### Computed minimum optical phonon frequency and bulk modulus for crystals of space group P4/mmm that contain oxygen

Below are 20 crystals of space group P4/mmm that contain oxygen, each with its minimum optical phonon frequency and bulk modulus as calculated with SevenNet-0 in SevenNet.

| crystal | min. optical phonon at Γ (cm⁻¹) | bulk modulus (GPa) |
|---|---|---|
| LaTiAl2O6 | -332.6 | 219.5 |
| K2TaNbO6 | -169.2 | 175.9 |
| K2NbVO6 | -495.4 | 172.2 |
| KSrNb2O6 | 81.8 | 169.6 |
| Sr2NbAlO6 | 66.3 | 165.1 |
| TiTaPb2O6 | -41.0 | 163.9 |
| Sr2HfTaO6 | 54.3 | 162.5 |
| Ba2ZrTaO6 | 74.9 | 155.2 |
| Ba3Zr2NbO9 | 60.5 | 152.1 |
| BaCaRu2O6 | -108.7 | 151.0 |
| ZrHfCd2O6 | -294.8 | 149.2 |
| CsLaGe2O6 | 91.1 | 143.3 |
| CsLaSn2O6 | -30.6 | 138.0 |
| BaLaNi2O6 | 52.7 | 126.7 |
| Ca2ZnCdO4 | -165.0 | 114.7 |
| CsLaPb2O6 | -101.5 | 104.2 |
| Ba2TaSnO6 | 73.1 | 95.1 |
| TiPbTeO2 | -498.9 | 87.6 |
| LiInO | 80.3 | 61.4 |
| K6IBrO2 | 38.5 | 19.8 |

Of all entries, CsLaGe2O6 reaches the highest minimum optical phonon frequency (91.1 cm⁻¹), while TiPbTeO2 shows the lowest (-498.9 cm⁻¹). Across these crystals, knowing the minimum optical phonon frequency tells little about the bulk modulus. K2NbVO6 and TiPbTeO2 have nearly the same minimum optical phonon frequency (-495.4 cm⁻¹ and -498.9 cm⁻¹) but clearly different values of the bulk modulus (172.2 GPa and 87.6 GPa). We report imaginary phonon frequencies as negative numbers in the table. A structure with one or more of them is not stable in this form.